This table holds calculated values of volume per atom and lattice parameter c for 6 crystals of space group P-4m2 that contain antimony. The calculations used RPBE and were run in GPAW. Densities from RPBE are usually slightly too low, as the volumes it gives are slightly larger than measured.

```json
[
  {"crystal": "In2SbAs", "volume per atom (Å³)": 33.81, "c (Å)": 6.4672},
  {"crystal": "AlSbP2", "volume per atom (Å³)": 25.99, "c (Å)": 6.2859},
  {"crystal": "GaAlSb2", "volume per atom (Å³)": 30.91, "c (Å)": 6.2675},
  {"crystal": "Ga2SbAs", "volume per atom (Å³)": 27.75, "c (Å)": 6.0521},
  {"crystal": "Al2SbAs", "volume per atom (Å³)": 27.34, "c (Å)": 6.0279},
  {"crystal": "B2SbAs", "volume per atom (Å³)": 16.37, "c (Å)": 5.0912}
]
```

- Crystals with a larger volume per atom mostly have a larger lattice parameter c as well.
- Ga2SbAs and AlSbP2 go against this tendency. Ga2SbAs has the larger volume per atom (27.75 Å³ against 25.99 Å³), yet its lattice parameter c, 6.0521 Å, is smaller than that of AlSbP2, 6.2859 Å.
- The lattice parameter c is largest for In2SbAs at 6.4672 Å and smallest for B2SbAs at 5.0912 Å.
- Along B2SbAs 5.0912 Å, Al2SbAs 6.0279 Å, Ga2SbAs 6.0521 Å, In2SbAs 6.4672 Å, where a single element moves down its group, the lattice parameter c rises steadily.